Using VASP 6.6.1 with rev-vdW-DF2, we calculated the distance to the site's neighbours, substitution energy and change in volume per atom for 8 lithium-doped crystals. The table shows what came out.

```
crystal     crystal structure                      defect  mean distance to neighbours (Å)  substitution energy (eV)  change in volume (%)
SnSe2               CdI2 type  Li-doped, cell of 27 atoms                            2.721                      0.85                 −6.81
CdSiGe2Te5               P3m1  Li-doped, cell of 36 atoms                            2.881                     −0.64                 −1.46
MgZnCl4                 P-4m2  Li-doped, cell of 24 atoms                            2.331                      2.86                 −1.39
ScGeSbTe4                 R3m  Li-doped, cell of 28 atoms                            2.929                     −0.85                 −1.27
GeSb2S4                   R3m  Li-doped, cell of 28 atoms                            2.459                     −1.31                 −1.19
ZnCdHgS3                   C2  Li-doped, cell of 24 atoms                            2.497                     −0.16                 −0.70
CuSn3O4                  P4mm  Li-doped, cell of 32 atoms                            2.024                     −2.48                 −0.50
Zn3In2S6                 P3m1  Li-doped, cell of 33 atoms                            2.380                     −1.03                  0.05
```

As a rule of thumb for this table, the substitution energy is lower in crystals whose change in volume per atom is larger. Not every pair fits. Li-doped ZnCdHgS3 has a change in volume per atom of −0.70 % and Li-doped ScGeSbTe4 one of −1.27 %, so the change in volume per atom of Li-doped ZnCdHgS3 is larger, but the substitution energy of Li-doped ZnCdHgS3 is higher: −0.16 eV, compared with −0.85 eV for Li-doped ScGeSbTe4. The highest substitution energy belongs to Li-doped MgZnCl4 (2.86 eV). The lowest substitution energy belongs to Li-doped CuSn3O4 (−2.48 eV). The 3 crystals that contain zinc have a mean substitution energy of 0.56 eV, the others one of −0.89 eV. Each defect is neutral, and its energy is computed for atoms exchanged with the pure elements.